For 13 crystals of space group P-43m, the table gives the Debye temperature and elastic constant C12, as calculated with PET-OMat-S in UPET.

\begin{tabular}{lrr}
\hline
crystal & elastic Debye temperature (K) & C12 (GPa) \\
\hline
Mo3SiC4 & 392.1 & 194.5 \\
SiSn3C4 & 544.8 & 95.7 \\
Be4SeS3 & 616.4 & 57.9 \\
Cu3AsSe4 & 209.4 & 56.3 \\
In3BP4 & 349.3 & 55.0 \\
GaIn3P4 & 310.6 & 47.8 \\
Si3P4 & 573.8 & 45.7 \\
Mg3Ag2Se4 & 187.1 & 41.5 \\
Mg3ZnSe4 & 255.0 & 39.4 \\
Mn3ZnTe4 & 176.7 & 35.0 \\
Si3Bi4 & 161.8 & 28.5 \\
CrReO4 & 246.1 & 23.9 \\
Rb4MoSe4 & 135.6 & 7.2 \\
\hline
\end{tabular}

In most cases, the crystal with the higher Debye temperature also has the higher elastic constant C12. Counterexample: Si3P4 and Cu3AsSe4. Debye temperature: 573.8 K and 209.4 K. Elastic constant C12: 45.7 GPa and 56.3 GPa. So Si3P4 has the higher Debye temperature and yet the lower elastic constant C12. Be4SeS3 and Mo3SiC4 also depart from the tendency: the Debye temperature of Be4SeS3, 616.4 K, is higher than that of Mo3SiC4, 392.1 K, but the elastic constant C12 of Be4SeS3, 57.9 GPa, is lower than that of Mo3SiC4, 194.5 GPa. Of all entries, Be4SeS3 has the highest Debye temperature and Rb4MoSe4 the lowest: 616.4 K and 135.6 K.